We begin with a table of 19 crystals that contain tellurium and their minimum direct gap and effective electron mass. The values come from calculations with SCAN, carried out in VASP. These calculations start from structures that had been relaxed with r2SCAN, not with the method used for the values themselves. Unlike the other columns, the mean atomic mass does not come from the calculations but from the formula of each crystal.

```json
[
  {"crystal": "K2TeOF4", "structure": "Cmcm", "mean atomic mass (u)": 37.2, "minimum direct gap (eV)": 5.4, "electron mass (mₑ)": 1.591},
  {"crystal": "NaTeHO4", "structure": "P2_1/c", "mean atomic mass (u)": 30.8, "minimum direct gap (eV)": 2.9, "electron mass (mₑ)": 0.550},
  {"crystal": "Mg4TeS3", "structure": "Pm", "mean atomic mass (u)": 40.1, "minimum direct gap (eV)": 2.7, "electron mass (mₑ)": 0.258},
  {"crystal": "Mg7Te5SeS", "structure": "Cm", "mean atomic mass (u)": 65.7, "minimum direct gap (eV)": 2.7, "electron mass (mₑ)": 0.220},
  {"crystal": "Mg5TeSeS3", "structure": "Imm2", "mean atomic mass (u)": 42.4, "minimum direct gap (eV)": 2.6, "electron mass (mₑ)": 0.272},
  {"crystal": "Mg5HgTe6", "structure": "Cm", "mean atomic mass (u)": 90.6, "minimum direct gap (eV)": 1.9, "electron mass (mₑ)": 0.196},
  {"crystal": "Zn5TeSeS3", "structure": "Imm2", "mean atomic mass (u)": 63.0, "minimum direct gap (eV)": 1.6, "electron mass (mₑ)": 0.154},
  {"crystal": "Zn5TeSe2S2", "structure": "I-4m2", "mean atomic mass (u)": 67.7, "minimum direct gap (eV)": 1.6, "electron mass (mₑ)": 0.137},
  {"crystal": "MgZn2CdTe4", "structure": "P-4m2", "mean atomic mass (u)": 97.2, "minimum direct gap (eV)": 1.5, "electron mass (mₑ)": 0.117},
  {"crystal": "Zn2TeSe", "structure": "Pm", "mean atomic mass (u)": 84.3, "minimum direct gap (eV)": 1.3, "electron mass (mₑ)": 0.108},
  {"crystal": "Zn7Te5SeS", "structure": "Cm", "mean atomic mass (u)": 86.2, "minimum direct gap (eV)": 1.3, "electron mass (mₑ)": 0.114},
  {"crystal": "Al4CdAs4Te", "structure": "R3m", "mean atomic mass (u)": 64.8, "minimum direct gap (eV)": 1.1, "electron mass (mₑ)": 0.340},
  {"crystal": "Zn5HgTe6", "structure": "Cm", "mean atomic mass (u)": 107.8, "minimum direct gap (eV)": 1.0, "electron mass (mₑ)": 0.074},
  {"crystal": "Cs2Te3", "structure": "Cmc2_1", "mean atomic mass (u)": 129.7, "minimum direct gap (eV)": 0.9, "electron mass (mₑ)": 0.419},
  {"crystal": "MgZnHgTe3", "structure": "Imm2", "mean atomic mass (u)": 112.2, "minimum direct gap (eV)": 0.8, "electron mass (mₑ)": 0.081},
  {"crystal": "AlGaCu2Te2Se2", "structure": "C2", "mean atomic mass (u)": 79.6, "minimum direct gap (eV)": 0.7, "electron mass (mₑ)": 0.100},
  {"crystal": "ZnCd3Te3Se", "structure": "R3m", "mean atomic mass (u)": 108.0, "minimum direct gap (eV)": 0.7, "electron mass (mₑ)": 0.080},
  {"crystal": "Sc2GeTe2Se2", "structure": "I-4m2", "mean atomic mass (u)": 82.2, "minimum direct gap (eV)": 0.6, "electron mass (mₑ)": 0.377},
  {"crystal": "Cd5HgTe6", "structure": "Cm", "mean atomic mass (u)": 127.4, "minimum direct gap (eV)": 0.6, "electron mass (mₑ)": 0.048}
]
```

If we compare the mean atomic mass with the minimum direct gap, we see a general tendency for a higher mean atomic mass to come with a smaller minimum direct gap. The tendency is not without exceptions. Compare Mg5HgTe6 with Al4CdAs4Te: the mean atomic mass of Mg5HgTe6, 90.6 u, is higher than the 64.8 u of Al4CdAs4Te, and yet the minimum direct gap of Mg5HgTe6, 1.9 eV, is larger than that of Al4CdAs4Te, 1.1 eV.